Using VASP 6.6.1 at the r2SCAN level, we calculated the lattice parameter c, basal-plane thermal expansion coefficient at 300 K, Young's modulus and formation energy of 6 crystals of space group R-3m. The values are listed below.

```
crystal,c (Å),basal-plane thermal expansion coefficient at 300 K (×10⁻⁶/K),Young's modulus (GPa),formation energy (eV/atom)
ScInTe2,23.869,14.11,55.90,-1.00
GaSb,21.366,8.34,79.58,-0.15
CaHgO2,18.817,11.34,44.90,-1.92
MgHgO2,18.121,13.76,78.30,-1.70
CoPtO2,17.843,6.21,302.91,-1.09
CoPdO2,17.764,6.84,249.76,-1.10
```

The Young's modulus and the basal-plane thermal expansion coefficient at 300 K broadly move in opposite directions. A crystal with a higher Young's modulus will usually have a smaller basal-plane thermal expansion coefficient at 300 K, though not always. Compare ScInTe2 with CaHgO2: ScInTe2 has the higher Young's modulus (55.90 GPa against 44.90 GPa) but the larger basal-plane thermal expansion coefficient at 300 K (14.11 ×10⁻⁶/K against 11.34 ×10⁻⁶/K). The basal-plane thermal expansion coefficient at 300 K ranges from 6.21 ×10⁻⁶/K for CoPtO2 to 14.11 ×10⁻⁶/K for ScInTe2. Compare GaSb and MgHgO2. Their Young's moduli are close, 79.58 GPa and 78.30 GPa, yet their basal-plane thermal expansion coefficients at 300 K are not: 8.34 ×10⁻⁶/K for GaSb against 13.76 ×10⁻⁶/K for MgHgO2.